Gap between filled and empty levels and maximum atomic spin moment of point defects in crystals that contain aluminium, calculated values

Using GPAW with WC, the gap between filled and empty levels and maximum atomic spin moment were calculated for 8 point defects in crystals that contain aluminium, and the results are collected below. The crystal structures had been relaxed beforehand with PBE.

| crystal | crystal structure | defect | gap between filled and empty levels (eV) | max. spin moment of an atom (μB) |
|---|---|---|---|---|
| ZnAl2Se4 | I-4 | Ge-doped, cell of 35 atoms | 0.037 | 0.12 |
| Al3Ga2InP6 | P31m | Al vacancy, cell of 35 atoms | 0.000 | 0.13 |
| Al5GaN6 | P31m | C-doped, cell of 36 atoms | 0.022 | 0.18 |
| Al3GaP4 | P-43m | Al-on-P antisite, cell of 32 atoms | 0.000 | 0.19 |
| Al2Ga3InN6 | Cm | Al vacancy (site 1 of 2), cell of 35 atoms | 0.083 | 0.24 |
| AlGaInN3 | Pmm2 | In vacancy (site 2 of 2), cell of 23 atoms | 0.121 | 0.25 |
| AlInCdO4 | R3m | Ag-doped, cell of 28 atoms | 0.000 | 0.30 |
| Al2GaInO6 | R3 | In vacancy, cell of 39 atoms | 0.000 | 0.30 |

The gap between filled and empty levels and the maximum atomic spin moment of these crystals do not appear to be related in any systematic way. For the 3 crystals that contain nitrogen, the gap between filled and empty levels averages 0.075 eV. The remaining crystals average 0.007 eV.